## Crystals of space group Pa-3: maximum zone-centre phonon frequency without LO shift, minimum optical phonon frequency and volume per atom

This entry covers 11 crystals of space group Pa-3. Their maximum zone-centre phonon frequency without LO shift, minimum optical phonon frequency and volume per atom come from PET-MAD-S 1.6 calculations run in UPET.

```
crystal  max. phonon at Γ, no LO shift (cm⁻¹)  min. optical phonon at Γ (cm⁻¹)  volume per atom (Å³)
CdO2                                    903.0                            85.93                12.461
ZnO2                                    880.5                           129.22                 9.670
HgO2                                    866.4                            45.85                13.729
HgS2                                    491.4                            14.38                22.514
PdS2                                    470.0                            86.27                17.384
PtP2                                    458.8                           118.72                15.691
HfS2                                    367.2                           -54.83                20.564
GeS2                                    300.9                            33.10                18.007
PtAs2                                   279.4                            96.76                18.195
PdSb2                                   181.4                            54.99                23.250
PtBi2                                   138.1                            41.54                25.822
```

PtBi2 has the largest volume per atom in the table, at 25.822 Å³, and ZnO2 the smallest, at 9.670 Å³. The volume per atom mostly falls as the maximum zone-centre phonon frequency without LO shift rises. HgS2 and GeS2 go against this: HgS2 has a maximum zone-centre phonon frequency without LO shift of 491.4 cm⁻¹ and GeS2 one of 300.9 cm⁻¹, but the volume per atom is 22.514 Å³ for HgS2 and 18.007 Å³ for GeS2, so that of HgS2 is larger. In this table, a negative frequency stands for an imaginary one. An imaginary frequency means the structure is not stable in this form.